Films that contain calcium, with calculated surface energy and band gap

For 6 films that contain calcium, the surface energy and band gap were calculated with PBE, using FLEUR MaX-R8.1. The results are given in the following table.

```
crystal      crystal structure    film  surface energy (J/m²)  band gap (eV)
SrCa(110)               P4/mmm  17.3 Å                  0.403            0.0
CaSe(110)            rock salt   6.3 Å                  0.848            1.2
CaPbO2(100)               Pmma   7.4 Å                  0.329            1.5
CaO(110)             rock salt   8.6 Å                  1.500            2.1
CaMgH4(100)             P2_1/m  11.5 Å                  0.708            2.6
CaF2(010)                 Pnma   7.3 Å                  0.458            6.6
```

Of all entries, CaO(110) has the highest surface energy (1.500 J/m²) and CaPbO2(100) the lowest (0.329 J/m²). The band gap does not follow the surface energy in any evident way here.